### Computed transverse speed of sound and lattice parameter a for crystals with the half-Heusler structure

The table below lists the transverse speed of sound and lattice parameter a of 13 crystals with the half-Heusler structure, all calculated with r2SCAN in VASP 6.6.1.

| crystal | transverse speed of sound (km/s) | a (Å) |
|---|---|---|
| SnNF | 3.5 | 5.2005 |
| CoPtSi | 2.7 | 5.4671 |
| ZrCoAs | 3.4 | 5.8042 |
| LuNiP | 2.5 | 5.8331 |
| NbFeSb | 3.2 | 5.9233 |
| HfPdSi | 2.7 | 6.0305 |
| InNiSn | 2.3 | 6.1688 |
| ScNiBi | 2.6 | 6.2161 |
| InNiSb | 2.1 | 6.2229 |
| ScPtSb | 2.5 | 6.3564 |
| InNiBi | 1.7 | 6.3844 |
| YPdSb | 2.5 | 6.5773 |
| LaPtSb | 1.7 | 6.8359 |

On the whole, lattice parameter a and transverse speed of sound pull in opposite directions here: where the lattice parameter a is larger, the transverse speed of sound is usually lower. Counterexample: YPdSb, lattice parameter a 6.5773 Å, transverse speed of sound 2.5 km/s, against InNiSb, lattice parameter a 6.2229 Å, transverse speed of sound 2.1 km/s. The lattice parameter a is larger for YPdSb, the transverse speed of sound higher. The 3 crystals that contain indium have a mean transverse speed of sound of 2.0 km/s. The rest average 2.7 km/s.